### Calculated band gaps of crystals that contain sulfur

For 16 crystals that contain sulfur, the band gaps were calculated with r2SCAN in the unnamed code, and the results are collected in the following table. Prior to these calculations, the structures had been relaxed with PBE. The mean atomic mass is included for comparison. It is obtained from the formula rather than from the calculations.

```
crystal,mean atomic mass (u),band gap (eV)
Ta3S2 (Aem2),121,0.00
Cd10Te8SeS (Cm),113,0.73
Zn3Cd3Te5S (Pmmm),100,0.00
In8TeSeS6 (Cm),82,1.54
Cd5Se2S3 (Cm),82,1.19
LaAgSO (I-4m2),74,0.76
PdSeS (Pca2_1),72,0.78
MgHgS2 (Cm),72,1.30
Sc2GeTe2S2 (I-4m2),69,0.55
ZrHf2SnS8 (R3m),69,0.00
La2NiS4 (I4/mmm),66,0.00
Sn4S3O5 (P1),54,0.42
HfTi2VS8 (Pmmm),48,0.00
Zr2TiS6 (Immm),47,0.00
LiTi4CuS8 (F-43m),37,0.00
Ti4SN4O (Cm),30,2.05
```

No clear relation between the mean atomic mass and the band gap can be discerned in this table.